## Computed density of states near the Fermi level, degree of spin polarisation near the Fermi level and maximum atomic spin moment for crystals of space group P-62m

We calculated the density of states near the Fermi level, degree of spin polarisation near the Fermi level and maximum atomic spin moment of 8 crystals of space group P-62m with LDA in GPAW and list the results below. Before these calculations, the geometries were relaxed with PBEsol.

```
crystal,DOS within 0.2 eV of the Fermi level (states/eV per atom),degree of spin polarisation (%),max. spin moment of an atom (μB)
CeHgPd,2.6,51.76,0.40
CeCdPd,2.6,57.36,0.52
Co3W3SiGe2,1.4,3.85,0.07
Nb3Co3SiGe2,0.9,4.19,0.16
NbMnSi,0.8,28.51,0.53
Li6CoPb2,0.7,57.74,1.26
MnRhGe,0.7,43.80,3.34
MnNiP,0.7,55.36,2.10
```

The 3 crystals that contain manganese have a mean density of states near the Fermi level of 0.7 states/eV per atom, the others one of 1.6 states/eV per atom. The maximum atomic spin moment broadly decreases as the density of states near the Fermi level increases across the table. The trend does not hold for CeCdPd relative to Nb3Co3SiGe2. The density of states near the Fermi level is higher for CeCdPd (2.6 states/eV per atom) than for Nb3Co3SiGe2 (0.9 states/eV per atom), while the maximum atomic spin moment is larger for CeCdPd (0.52 μB) than for Nb3Co3SiGe2 (0.16 μB).